Calculated band gaps of crystals of space group P-3m1 that contain oxygen

For 16 crystals of space group P-3m1 that contain oxygen, the band gaps listed here come from calculations with SCAN, carried out in VASP. These calculations started from structures already relaxed with PBE. One column stands apart: the mean atomic mass is read off the formula, not obtained from the calculations.

\begin{tabular}{lrr}
\hline
crystal & mean atomic mass (u) & band gap (eV) \\
\hline
Y2O3 & 45 & 4.6 \\
LuScAl2O6 & 37 & 4.6 \\
La2O3 & 65 & 4.2 \\
Gd2O3 & 72 & 4.0 \\
LaYAl2O6 & 38 & 3.9 \\
Sc2O3 & 28 & 3.9 \\
Ba3SrNb2O9 & 55 & 3.3 \\
Sr3MgNb2O9 & 41 & 3.2 \\
Nb2Pb4O9 & 77 & 2.7 \\
Ta2Pb4O9 & 89 & 2.6 \\
LaAl2BiO6 & 50 & 2.5 \\
Zr2GeO6 & 39 & 2.4 \\
Pb4Bi2O9 & 93 & 0.0 \\
La2YTi3O9 & 44 & 0.0 \\
LaTiAl2O6 & 34 & 0.0 \\
Te2SeO9 & 40 & 0.0 \\
\hline
\end{tabular}

Replacing a single element with the next one down its group does not change the band gap in one consistent direction: Sc2O3 3.9 eV, Y2O3 4.6 eV, La2O3 4.2 eV. Comparing the band gap with the mean atomic mass reveals no obvious pattern among these crystals.